**Crystals of space group I-42m compared by band gap, formation energy, density and volume per atom**

Here we compare 7 crystals of space group I-42m by their band gap, formation energy, density and volume per atom. The values are not measured but calculated, with PBEsol in VASP.

```
crystal     band gap (eV)  formation energy (eV/atom)  density (g/cm³)  volume per atom (Å³)
TiZnCu2S4           0.609                       -0.76              4.2                18.385
CdAu2SnS4           0.000                       -0.21              6.6                23.568
ZrNb2SnO8           0.000                       -2.55              6.7                10.782
Cu2HgSnTe4          0.000                       -0.12              6.7                29.532
Zr2HfSiO8           4.014                       -3.40              6.8                10.532
Zr2HfGeO8           4.077                       -3.16              7.2                10.777
Zr2HfSnO8           3.646                       -3.10              7.5                11.172
```

Crystals with a larger volume per atom mostly have a higher formation energy as well. Compare Zr2HfSnO8 with ZrNb2SnO8. The volume per atom of Zr2HfSnO8 is 11.172 Å³, that of ZrNb2SnO8 10.782 Å³, and yet the formation energy of Zr2HfSnO8 (-3.10 eV/atom) is lower than that of ZrNb2SnO8 (-2.55 eV/atom). In the series Zr2HfSiO8 10.532 Å³, Zr2HfGeO8 10.777 Å³, Zr2HfSnO8 11.172 Å³, only one element changes, moving down its group, and the volume per atom rises at each step. If we separate the 4 crystals that contain oxygen from the rest, we find a mean volume per atom of 10.816 Å³ for them and of 23.828 Å³ for the others.